Crystals of space group I4cm, with calculated maximum atomic spin moment and lattice parameter a

Calculated data: maximum atomic spin moment and lattice parameter a of 10 crystals of space group I4cm. Method: PBE+U. Program: VASP. The mean atomic mass is not a calculated result. It follows from the formula.

```
crystal	mean atomic mass (u)	max. spin moment of an atom (μB)	a (Å)
Mg2VP2O9	22	1.1	9.02
CaCo2B2O6	25	2.7	8.97
VMn2P2O9	26	4.6	9.10
VCo2P2O9	27	2.8	9.08
Co3P2O9	27	2.8	9.11
VZn2P2O9	28	1.1	9.05
SrAl2Fe2O6	32	3.7	10.01
Mn2FeAs2O9	33	4.5	9.39
MnZn2As2O9	34	3.6	9.31
MnHg2As2O9	54	2.8	9.14
```

SrAl2Fe2O6 has the largest lattice parameter a in the table, 10.01 Å. CaCo2B2O6 has the smallest lattice parameter a, 8.97 Å. There is a tendency here. Crystals with a larger lattice parameter a usually have a higher mean atomic mass.

SrAl2Fe2O6 goes against this: its lattice parameter a is larger than that of MnHg2As2O9 (10.01 Å against 9.14 Å), yet its mean atomic mass is lower (32 u against 54 u). Crystals that contain phosphorus number 5. On average their lattice parameter a is 9.07 Å. For the remaining crystals it is 9.36 Å.